Computed transverse speed of sound, mean nearest-neighbour distance, elastic constant C33 and Young's modulus of selected crystals of space group R-3m

The table below gives the transverse speed of sound, mean nearest-neighbour distance, elastic constant C33 and Young's modulus of 8 crystals of space group R-3m. All values were calculated with CHGNet 0.3.0 in the chgnet package.

```
crystal     transverse speed of sound (km/s)  mean nearest-neighbour distance (Å)  C33 (GPa)  Young's modulus (GPa)
Y2C                                     1.52                               2.4789      36.42                     28
GaP                                     2.04                               2.3602      85.69                     45
CdNiO2                                  1.70                               2.2082     174.69                     60
Mn3Co2O5                                2.36                               2.1935     163.47                     86
TiTaO4                                  3.15                               2.1014     351.00                    217
Ni3Cu2SbO8                              1.74                               1.9711     173.08                     52
CoCu3Pd4O8                              1.86                               1.9540     370.31                     72
Co3CuPd4O8                              1.87                               1.9466     328.44                     75
```

In most cases, the crystals with a larger mean nearest-neighbour distance are those with a lower elastic constant C33. Compare CdNiO2 with Mn3Co2O5. The mean nearest-neighbour distance of CdNiO2 is larger (2.2082 Å against 2.1935 Å), while its elastic constant C33 is higher (174.69 GPa against 163.47 GPa), contrary to the tendency. Two crystals of nearly equal mean nearest-neighbour distance, Ni3Cu2SbO8 at 1.9711 Å and CoCu3Pd4O8 at 1.9540 Å, have a clearly different elastic constant C33, namely 173.08 GPa and 370.31 GPa. The mean elastic constant C33 is 290.61 GPa for the 3 crystals that contain copper and 162.25 GPa for all others. No crystal in the table exceeds the elastic constant C33 of CoCu3Pd4O8, which is 370.31 GPa, and none falls below that of Y2C, which is 36.42 GPa.